**Data memo: volume per atom and net spin moment per atom of crystals that contain chromium**

Scope: 9 crystals that contain chromium. Quantities: volume per atom and net spin moment per atom. Method: PBE+U, run in VASP 6.6.1.

<table>
<tr><th>crystal</th><th>structure</th><th>volume per atom (Å³)</th><th>net moment per atom (μB)</th></tr>
<tr><td>CrSnBiO5</td><td>C2/m</td><td>15.6</td><td>0.00</td></tr>
<tr><td>Ba4CrPb3O12</td><td>P2/m</td><td>15.4</td><td>0.10</td></tr>
<tr><td>KCrNiF6</td><td>Imma</td><td>15.4</td><td>0.00</td></tr>
<tr><td>Na5CrF8</td><td>R-3m</td><td>14.8</td><td>0.21</td></tr>
<tr><td>MgCrHgF6</td><td>P4_2nm</td><td>13.9</td><td>0.44</td></tr>
<tr><td>Cr4Pb2O9F2</td><td>C2/m</td><td>12.2</td><td>0.47</td></tr>
<tr><td>CrPd2O4</td><td>spinel</td><td>12.2</td><td>0.00</td></tr>
<tr><td>NbCr3O7</td><td>P-1</td><td>11.4</td><td>0.82</td></tr>
<tr><td>NaCrO2</td><td>R-3m</td><td>10.7</td><td>0.75</td></tr>
</table>

Most crystals with a larger net spin moment per atom show a smaller volume per atom. The tendency does not hold for Na5CrF8 and CrPd2O4. Although Na5CrF8 has the larger net spin moment per atom, 0.21 μB against 0.00 μB, its volume per atom of 14.8 Å³ is larger than the 12.2 Å³ of CrPd2O4.